# Crystals of space group Imm2 that contain phosphorus: calculated minimum optical phonon frequency, transverse speed of sound and density

For this part of the work we calculated the minimum optical phonon frequency, transverse speed of sound and density of 13 crystals of space group Imm2 that contain phosphorus, using PET-OMat-S+D3(BJ) as implemented in UPET 0.3.1, and the results are collected in the table below.

| crystal | min. optical phonon at Γ (cm⁻¹) | transverse speed of sound (km/s) | density (g/cm³) |
|---|---|---|---|
| Al2In5As6P | 37 | 2.420 | 4.99 |
| In5AsP4 | 47 | 2.450 | 4.91 |
| AlGa4In2P7 | 49 | 3.197 | 4.13 |
| In3AsP2 | 54 | 2.398 | 5.02 |
| Al2InSbP2 | 58 | 2.759 | 4.01 |
| In2B3PN4 | 59 | 3.995 | 5.59 |
| AgSi2P3 | 60 | 3.215 | 3.74 |
| Al3Ga2As3P2 | 64 | 3.325 | 3.87 |
| AuSi2P3 | 69 | 2.975 | 5.09 |
| Al2InAsP2 | 75 | 3.195 | 3.74 |
| Al5AsP4 | 86 | 4.094 | 2.67 |
| CuSi2P3 | 93 | 3.942 | 3.36 |
| Al2InP2N | 120 | 3.623 | 3.73 |

The table suggests that a higher transverse speed of sound goes, more often than not, with a higher minimum optical phonon frequency. This tendency does not hold everywhere. In2B3PN4 has a higher transverse speed of sound than Al2InAsP2 (3.995 km/s against 3.195 km/s), yet its minimum optical phonon frequency of 59 cm⁻¹ is lower than the 75 cm⁻¹ of Al2InAsP2. Likewise, In5AsP4 does not follow the pattern when set beside In3AsP2. Its transverse speed of sound is higher (2.450 km/s compared with 2.398 km/s), while its minimum optical phonon frequency is lower (47 cm⁻¹ compared with 54 cm⁻¹). The minimum optical phonon frequency of In2B3PN4 and of CuSi2P3 differs clearly (59 cm⁻¹ and 93 cm⁻¹) even though their transverse speed of sound is nearly identical (3.995 km/s and 3.942 km/s). The values CuSi2P3 3.942 km/s, AgSi2P3 3.215 km/s, AuSi2P3 2.975 km/s show the transverse speed of sound falling with every step down the group of the one element that changes. Of all the entries, Al5AsP4 shows the highest transverse speed of sound, namely 4.094 km/s, and In3AsP2 the lowest, namely 2.398 km/s.